This entry collects the outward shift of the neighbours, defect formation energy and maximum shift of a host atom of 9 indium vacancies in crystals that contain selenium. The values are results of PBEsol calculations performed with the unnamed plane-wave code.

```
crystal     crystal structure                                                                             defect  mean outward shift of neighbours (Å)  defect formation energy (eV)  max. shift of a host atom (Å)
GaInTeSe                    –                                                In vacancy, sheet, cell of 35 atoms                                -0.832                          2.00                            1.3
ZnIn2Se4                  I-4  In vacancy (site 2 of 2), −1% biaxial strain in the (001) plane, cell of 34 atoms                                -0.685                          3.28                            0.9
GaIn5Se6                    –                                  In vacancy (site 4 of 5), sheet, cell of 35 atoms                                -0.672                          2.34                            1.0
InAgSe2                 I-42d                                                       In vacancy, cell of 31 atoms                                -0.222                          3.29                            0.2
InCuSe2                 I-42d                                                       In vacancy, cell of 31 atoms                                -0.199                          2.30                            0.2
InSbSe3                     –                                                In vacancy, sheet, cell of 34 atoms                                -0.189                          3.62                            0.5
In5CuSe8                F-43m                                         In vacancy (4-fold site), cell of 27 atoms                                -0.147                          2.85                            0.2
InBiSe3                     –                                                In vacancy, sheet, cell of 34 atoms                                -0.107                          4.22                            0.3
In5AgSe4S4              P-42m                                         In vacancy (next to 4 S), cell of 27 atoms                                 0.067                          3.65                            0.1
```

As a rule, the maximum shift of a host atom and the outward shift of the neighbours move in opposite directions in this table, although individual crystals may depart from this. The tendency does not hold for the In vacancy in InSbSe3 and the In vacancy in InAgSe2. With a maximum shift of a host atom of 0.5 Å, the In vacancy in InSbSe3 lies above the In vacancy in InAgSe2 at 0.2 Å, yet the outward shift of the neighbours of the In vacancy in InSbSe3 is larger, with -0.189 Å against -0.222 Å. Of the crystals in the table, the In vacancy in In5AgSe4S4 has the largest outward shift of the neighbours, at 0.067 Å, and the In vacancy in GaInTeSe the smallest, at -0.832 Å. The energies given here are for neutral defects and assume exchange of atoms with the pure elements.